### Arsenic-doped crystals that contain sulfur: maximum atomic spin moment and distance to the site's neighbours

Here we compare 6 arsenic-doped crystals that contain sulfur. For each one the table gives the maximum atomic spin moment and distance to the site's neighbours. The values come from PBE+D3(BJ) calculations in VASP.

| crystal | crystal structure | defect | max. spin moment of an atom (μB) | mean distance to neighbours (Å) |
|---|---|---|---|---|
| VWSe2S2 | P-6m2 | As-doped, cell of 24 atoms | 0.77 | 2.55 |
| NbSeSBr2 | C2/m | As-doped, cell of 30 atoms | 0.32 | 2.35 |
| VSeS | P6_3mc | As-doped, cell of 24 atoms | 0.31 | 2.49 |
| Ga3InS4 | P3m1 | As-doped, cell of 32 atoms | 0.26 | 2.64 |
| Sn3SeS5 | P3m1 | As-doped, cell of 36 atoms | 0.23 | 2.73 |
| Al8Se7S | P3m1 | As-doped, cell of 64 atoms | 0.16 | 2.40 |

The distance to the site's neighbours neither rises nor falls in any clear way with the maximum atomic spin moment here. At the top of the distance to the site's neighbours scale stands As-doped Sn3SeS5, with 2.73 Å. At the bottom stands As-doped NbSeSBr2, with 2.35 Å.